The table lists the maximum gap near the Fermi level and distance to the site's neighbours of 16 point defects in crystals that contain boron. All values were calculated with HSE06 in the unnamed plane-wave code.

<table>
<tr><th>crystal</th><th>crystal structure</th><th>defect</th><th>max. gap near the Fermi level (eV)</th><th>mean distance to neighbours (Å)</th></tr>
<tr><td>CuBC4N4</td><td>P-43m</td><td>Pb-doped, cell of 40 atoms</td><td>2.36</td><td>2.61</td></tr>
<tr><td>InAg2BSe4</td><td>I-4</td><td>Ti-doped, cell of 32 atoms</td><td>1.57</td><td>2.49</td></tr>
<tr><td>BaBBiS4</td><td>P-1</td><td>In-doped, cell of 42 atoms</td><td>2.52</td><td>2.44</td></tr>
<tr><td>Ga3B4P7</td><td>I-4m2</td><td>16.7% Ge</td><td>0.56</td><td>2.31</td></tr>
<tr><td>AlAg2BS4</td><td>I-4</td><td>Ga-doped, cell of 40 atoms</td><td>3.11</td><td>2.26</td></tr>
<tr><td>BP</td><td>wurtzite</td><td>Zn-doped, cell of 72 atoms</td><td>1.32</td><td>2.19</td></tr>
<tr><td>MgB4</td><td>Pnma</td><td>Ge-doped, cell of 40 atoms</td><td>0.45</td><td>2.05</td></tr>
<tr><td>B</td><td>R-3m</td><td>Fe-doped, cell of 48 atoms</td><td>1.14</td><td>2.04</td></tr>
<tr><td>KZn2BBr2O3</td><td>R32</td><td>As-doped, cell of 36 atoms</td><td>1.87</td><td>2.03</td></tr>
<tr><td>Mg3BN3</td><td>P6_3/mmc</td><td>In-doped, cell of 56 atoms</td><td>2.37</td><td>1.91</td></tr>
<tr><td>SiB3</td><td>Imma</td><td>S-doped, cell of 32 atoms</td><td>1.27</td><td>1.91</td></tr>
<tr><td>BN</td><td>wurtzite</td><td>Ni-doped, cell of 72 atoms</td><td>3.20</td><td>1.79</td></tr>
<tr><td>BaGeB2O6</td><td>R-3</td><td>7.14% Al</td><td>6.00</td><td>1.77</td></tr>
<tr><td>YAl3B4O12</td><td>R32</td><td>Ge-doped, cell of 40 atoms</td><td>2.69</td><td>1.73</td></tr>
<tr><td>AgBC4N4</td><td>P-43m</td><td>P-doped, cell of 40 atoms</td><td>5.16</td><td>1.53</td></tr>
<tr><td>CaPdBN</td><td>P4/nmm</td><td>C-doped, cell of 32 atoms</td><td>0.29</td><td>1.42</td></tr>
</table>

Of all entries, the distance to the site's neighbours of Pb-doped CuBC4N4 is largest (2.61 Å). That of C-doped CaPdBN is smallest (1.42 Å). For these crystals, the maximum gap near the Fermi level cannot be told from the distance to the site's neighbours. No clear relation is found. A close pair in distance to the site's neighbours is formed by Ni-doped BN and BaGeB2O6 with 7.14% Al, with 1.79 Å and 1.77 Å. In maximum gap near the Fermi level they are clearly apart: 3.20 eV and 6.00 eV.